Volume per atom and elastic constant C12 of crystals that contain nickel, calculated values

For 8 crystals that contain nickel, the volume per atom and elastic constant C12 listed here were obtained from calculations with PET-OMAD-S, carried out in UPET. The mean atomic mass is not a result of the calculations. It follows directly from the chemical formula.

| crystal | mean atomic mass (u) | volume per atom (Å³) | C12 (GPa) |
|---|---|---|---|
| NiCu3 (Cu3Au type) | 62 | 11.02 | 147.05 |
| CdNi3C (Pm-3m) | 60 | 11.03 | 124.22 |
| TiAlNi2 (Heusler) | 48 | 12.37 | 140.53 |
| Ni2NCl (P-4m2) | 42 | 12.57 | 21.24 |
| ZrNi2Sn (Heusler) | 82 | 15.09 | 129.24 |
| NiAs2 (Pa-3) | 70 | 15.59 | 76.23 |
| ZrNiSn (half-Heusler) | 90 | 18.62 | 69.11 |
| MgNiBi (half-Heusler) | 97 | 19.67 | 42.98 |

In general, a higher elastic constant C12 is accompanied by a smaller volume per atom, though the relation is not strict. An exception is found in NiAs2 and Ni2NCl. The elastic constant C12 of NiAs2 is higher (76.23 GPa against 21.24 GPa), but its volume per atom, at 15.59 Å³, is larger than that of Ni2NCl, at 12.57 Å³.